For 6 crystals of space group C2/m that contain sulfur, the volume per atom, minimum direct gap and formation energy were calculated with PBE using VASP, and the results are given below. The mean atomic mass was not calculated with the method above. It follows from the chemical formula.

| crystal | mean atomic mass (u) | volume per atom (Å³) | minimum direct gap (eV) | formation energy (eV/atom) |
|---|---|---|---|---|
| Cd2SeS | 83.96 | 22.4 | 0.428 | -0.48 |
| Na2In2S3 | 53.11 | 25.5 | 1.367 | -0.83 |
| ZnTl2SnS4 | 90.14 | 24.2 | 1.044 | -0.42 |
| TaPb2SbS6 | 90.95 | 24.7 | 0.434 | -0.50 |
| Sr4ScNbS8 | 53.20 | 25.5 | 0.272 | -1.70 |
| NaAu3S2 | 113.00 | 24.8 | 1.197 | -0.25 |

NaAu3S2 has the highest formation energy in the table, -0.25 eV/atom, and Sr4ScNbS8 has the lowest, -1.70 eV/atom. Crystals with a higher formation energy mostly have a higher mean atomic mass as well. Cd2SeS goes against this tendency: its formation energy is higher than that of TaPb2SbS6 (-0.48 eV/atom against -0.50 eV/atom), yet its mean atomic mass is lower (83.96 u against 90.95 u).